We calculate outward shift of the neighbours, maximum gap near the Fermi level and maximum shift of a host atom for 6 nickel vacancies with r2SCAN+rVV10, using the unnamed plane-wave code, and list them below.

| crystal | crystal structure | defect | mean outward shift of neighbours (Å) | max. gap near the Fermi level (eV) | max. shift of a host atom (Å) |
|---|---|---|---|---|---|
| NiWO4 | P2/c | Ni vacancy, cell of 23 atoms | 0.108 | 1.270 | 0.127 |
| NiO2 | P-3m1 | Ni vacancy, cell of 26 atoms | 0.081 | 0.283 | 0.084 |
| KNiF3 | cubic perovskite | Ni vacancy, cell of 39 atoms | 0.182 | 1.765 | 0.182 |
| Zr3Ni3Sb4 | I-43d | Ni vacancy, cell of 39 atoms | −0.055 | 0.261 | 0.077 |
| MnNiF6 | R-3 | Ni vacancy, cell of 31 atoms | 0.073 | 2.081 | 0.086 |
| MnNiHO3 | Cmc2_1 | Ni vacancy, cell of 23 atoms | 0.095 | 0.707 | 0.473 |

Sorting by outward shift of the neighbours roughly sorts by maximum shift of a host atom too: the larger the outward shift of the neighbours, the larger the maximum shift of a host atom, on the whole. Exceptions exist, among them the Ni vacancy in NiWO4 and the Ni vacancy in MnNiHO3. The outward shift of the neighbours of the Ni vacancy in NiWO4 is larger (0.108 Å versus 0.095 Å), while its maximum shift of a host atom is smaller (0.127 Å versus 0.473 Å). The largest maximum shift of a host atom belongs to the Ni vacancy in MnNiHO3 (0.473 Å), the smallest to the Ni vacancy in Zr3Ni3Sb4 (0.077 Å).